### Crystals of space group P-43m that contain arsenic: formation energy, lattice parameter a and density

What follows is a table of 8 crystals of space group P-43m that contain arsenic together with their formation energy, lattice parameter a and density. The values are not measured but calculated, using SCAN as implemented in VASP. The mean atomic mass is listed alongside the calculated values, although it follows simply from the composition given by the formula.

```
crystal   formation energy (eV/atom)  mean atomic mass (u)  a (Å)  density (g/cm³)
Si3As4                         -0.03                    55   5.31            4.248
In4SbAs3                       -0.27                   101   6.20            5.605
Ga4SbAs3                       -0.29                    78   5.79            5.348
GaIn3As4                       -0.32                    89   5.98            5.544
In4As3P                        -0.32                    89   6.04            5.400
Ga4As3P                        -0.39                    67   5.61            5.035
Al4SbAs3                       -0.47                    57   5.80            3.873
Al4As3P                        -0.63                    45   5.62            3.402
```

The lattice parameters a range from 5.31 Å for Si3As4 up to 6.20 Å for In4SbAs3. A tendency can be seen between the two properties, in that a larger lattice parameter a usually comes with a higher mean atomic mass. The tendency does not hold everywhere. Compared with Ga4SbAs3, Al4SbAs3 has the larger lattice parameter a (5.80 Å against 5.79 Å) but a mean atomic mass that is lower, 57 u against 78 u. Moving down a group of the periodic table, with all else kept the same, the lattice parameter a does not change in one direction: Al4As3P 5.62 Å, Ga4As3P 5.61 Å, In4As3P 6.04 Å.